# Films that contain niobium, calculated mean nearest-neighbour distance and density of states near the Fermi level

The table lists the mean nearest-neighbour distance and density of states near the Fermi level of 11 films that contain niobium, calculated with PBEsol in VASP 6.6.1.

| crystal | crystal structure | film | mean nearest-neighbour distance (Å) | DOS within 0.2 eV of the Fermi level (states/eV per atom) |
|---|---|---|---|---|
| NbCrO4(100) | I-4m2 | 5.8 Å | 1.89 | 0.24 |
| NbInC2(001) | – | 9 Å, In at the surface | 2.23 | 0.32 |
| TaNb2CN2(010) | Imm2 | 4.4 Å | 2.12 | 0.38 |
| NbC(001) | – | 9 Å, Nb at the surface | 2.13 | 0.40 |
| NbFeO4(100) | Cmmm | 13.0 Å | 1.91 | 0.47 |
| Nb3Al8(100) | C2/m | 4.6 Å | 2.66 | 0.50 |
| Nb2Cr2CN(110) | P4mm | 6.4 Å | 2.01 | 0.65 |
| TiNbRu2(110) | P4/mmm | 8.6 Å | 2.60 | 0.72 |
| NbAlCo2(110) | P4/mmm | 5.9 Å | 2.48 | 0.80 |
| NbPt2(001) | Immm | 4.2 Å | 2.79 | 1.03 |
| TiNbMo2(010) | Imm2 | 8.8 Å | 2.62 | 1.09 |

The table shows a tendency for the density of states near the Fermi level to rise with the mean nearest-neighbour distance. NbInC2(001) and NbFeO4(100) are one exception. NbInC2(001) has the larger mean nearest-neighbour distance of the two, 2.23 Å compared with 1.91 Å, while its density of states near the Fermi level, 0.32 states/eV per atom, is lower than that of NbFeO4(100), 0.47 states/eV per atom.

Nb3Al8(100) and NbAlCo2(110) also run counter to the tendency. Although Nb3Al8(100) has the larger mean nearest-neighbour distance, at 2.66 Å compared with 2.48 Å, its density of states near the Fermi level of 0.50 states/eV per atom is lower than the 0.80 states/eV per atom of NbAlCo2(110). The largest and smallest values of the mean nearest-neighbour distance are those of NbPt2(001) (2.79 Å) and NbCrO4(100) (1.89 Å). The mean nearest-neighbour distance of TiNbRu2(110) (2.60 Å) is close to that of TiNbMo2(010) (2.62 Å). Their density of states near the Fermi level, however, differs clearly, at 0.72 states/eV per atom and 1.09 states/eV per atom.